**Survey of volume per atom and density across crystals that contain rhodium**

Below are 12 crystals that contain rhodium. For each, the volume per atom and density were calculated with PBE, using VASP 6.6.1.

| crystal | structure | volume per atom (Å³) | density (g/cm³) |
|---|---|---|---|
| BeRhS3 | P6/mmm | 19.5 | 3.55 |
| Al2Rh | Cmmm | 17.0 | 5.12 |
| Be2Rh | R-3m | 10.7 | 6.25 |
| RhC3 | I4/mmm | 8.6 | 6.67 |
| RhC | Cmmm | 12.7 | 7.51 |
| LiRh2 | P-3m1 | 13.9 | 8.47 |
| AlRh2 | Cmmm | 14.6 | 8.82 |
| CeRh3B2 | P6/mmm | 13.4 | 9.68 |
| Rh2O | P6_3/mmc | 11.9 | 10.34 |
| Rh2Ir | P-3m1 | 14.2 | 15.49 |
| Pt3Rh5 | I4/mmm | 14.6 | 15.59 |
| RhIr2 | P6_3/mmc | 14.4 | 18.68 |

At the top of the range lies RhIr2, with a density of 18.68 g/cm³. At the bottom lies BeRhS3, with 3.55 g/cm³. For these crystals, the volume per atom and the density appear to be unrelated. Recall that density is mean atomic mass divided by volume per atom. When these are given in u and Å³, multiplication by 1.6605 yields g/cm³.